# Table of computed maximum zone-centre phonon frequency without LO shift, minimum optical phonon frequency and formation energy for crystals that contain cobalt

We report the maximum zone-centre phonon frequency without LO shift, minimum optical phonon frequency and formation energy of 10 crystals that contain cobalt. Every value results from a calculation with PET-OMat-S in UPET.

```
crystal	structure	max. phonon at Γ, no LO shift (cm⁻¹)	min. optical phonon at Γ (cm⁻¹)	formation energy (eV/atom)
CoSi2	P4/mmm	502.68	194.38	-0.343
Al2CoRu	P4/mmm	364.82	174.75	-0.611
ScMnCo	Imma	312.69	130.35	-0.266
Al3CoNi2	P2_1/m	358.36	121.00	-0.625
CoCu2Sn	P4mm	206.61	99.60	0.141
Al6Co	Immm	399.68	83.52	-0.108
Co2NiPt	P3m1	292.34	77.16	0.007
MnFe2Co5Pt2	P4mm	283.21	60.17	-0.043
Co3Ni2Pd2	R3m	266.84	52.50	0.074
AlCo4W	F-43m	418.69	-93.89	-0.065
```

Of all entries, CoCu2Sn shows the highest formation energy, at 0.141 eV/atom, while Al3CoNi2 shows the lowest formation energy, at -0.625 eV/atom. A higher maximum zone-centre phonon frequency without LO shift mostly goes with a lower formation energy in this set. AlCo4W and Al3CoNi2 illustrate a departure: the maximum zone-centre phonon frequency without LO shift is 418.69 cm⁻¹ for AlCo4W and 358.36 cm⁻¹ for Al3CoNi2, but the formation energy of AlCo4W (-0.065 eV/atom) is higher than that of Al3CoNi2 (-0.625 eV/atom). Averaged over the 4 crystals that contain aluminium, the formation energy is -0.352 eV/atom. The other crystals give a mean of -0.072 eV/atom.

Negative values in the table stand for imaginary frequencies. Where one appears, the structure does not remain stable in this form.